Each of the 10 sheets that contain selenium below is given with its mean nearest-neighbour distance and minimum direct gap. These were calculated with LDA in SIESTA.

| crystal | form | mean nearest-neighbour distance (Å) | minimum direct gap (eV) |
|---|---|---|---|
| Mo2SeS3 | single layer | 2.41 | 1.8 |
| MoSeS | turned 180°, S over a hollow | 2.44 | 1.2 |
| GaSe | 4 layers | 2.44 | 1.1 |
| Ga3Tl3Te2Se4 | single layer | 2.55 | 1.0 |
| HfSeS | 3 layers | 2.56 | 1.2 |
| HfSe2 | 2 layers | 2.64 | 1.3 |
| NaSbTeSe | single layer | 2.76 | 0.3 |
| Y2Se3 | 2 layers | 2.76 | 2.3 |
| BiAsTeSe2 | single layer | 2.80 | 1.2 |
| PbSe | 2 layers | 2.82 | 1.0 |

No clear link between minimum direct gap and mean nearest-neighbour distance appears in these data. Of these crystals, Y2Se3 has the largest minimum direct gap, at 2.3 eV. NaSbTeSe has the smallest minimum direct gap, at 0.3 eV.